Crystals of space group P2/m and their calculated minimum direct gaps

The following table gives minimum direct gaps for 7 crystals of space group P2/m. The values were obtained from PBEsol calculations performed with FLEUR. The crystal structures had been relaxed beforehand with r2SCAN. The mean atomic mass is not a calculated result but follows directly from the chemical formula.

```
crystal    mean atomic mass (u)  minimum direct gap (eV)
ScAl2InN4                  33.7                      1.9
ScAg2BiS4                  74.7                      1.3
ScAg2SbS4                  63.8                      0.9
YSc2InN4                   43.7                      0.7
Cu7AgO4                    51.4                      0.5
YSc4GaN6                   35.2                      0.2
Y2ScAlN4                   38.2                      0.2
```

Of the crystals listed, 3 contain yttrium. Their mean minimum direct gap is 0.4 eV, while that of the others is 1.1 eV. No clear relation between minimum direct gap and mean atomic mass is evident in this table.